For 8 films that contain copper, the mean nearest-neighbour distance and surface energy were calculated with EAM using LAMMPS 22 Jul 2025. The results are given in the table.

```json
[
  {"crystal": "Al4Cu3(100)", "crystal structure": "C2/m", "film": "13.0 Å", "mean nearest-neighbour distance (Å)": 2.552, "surface energy (J/m²)": 1.22},
  {"crystal": "AlCu2Ag2(11-20)", "crystal structure": "R3m", "film": "5.6 Å", "mean nearest-neighbour distance (Å)": 2.600, "surface energy (J/m²)": 1.26},
  {"crystal": "Cu3Au(111)", "crystal structure": "Cu3Au type", "film": "6.6 Å", "mean nearest-neighbour distance (Å)": 2.573, "surface energy (J/m²)": 1.32},
  {"crystal": "AlCu(100)", "crystal structure": "C2/m", "film": "10.9 Å", "mean nearest-neighbour distance (Å)": 2.482, "surface energy (J/m²)": 1.61},
  {"crystal": "AlCoCu(11-20)", "crystal structure": "P3m1", "film": "6.7 Å", "mean nearest-neighbour distance (Å)": 2.521, "surface energy (J/m²)": 1.61},
  {"crystal": "TaCo2Cu(11-20)", "crystal structure": "P3m1", "film": "5.3 Å", "mean nearest-neighbour distance (Å)": 2.464, "surface energy (J/m²)": 1.78},
  {"crystal": "Cu3Pt2(10-11)", "crystal structure": "R-3m", "film": "4.6 Å", "mean nearest-neighbour distance (Å)": 2.483, "surface energy (J/m²)": 2.16},
  {"crystal": "NiCu6(100)", "crystal structure": "C2/m", "film": "12.4 Å", "mean nearest-neighbour distance (Å)": 2.520, "surface energy (J/m²)": 2.22}
]
```

With 2.600 Å, the mean nearest-neighbour distance of AlCu2Ag2(11-20) is the largest in the set. With 2.464 Å, that of TaCo2Cu(11-20) is the smallest. A higher surface energy is mostly accompanied by a smaller mean nearest-neighbour distance in this table. NiCu6(100) and AlCu(100) do not follow this trend. NiCu6(100) has the higher surface energy (2.22 J/m² against 1.61 J/m²), but its mean nearest-neighbour distance is larger (2.520 Å against 2.482 Å).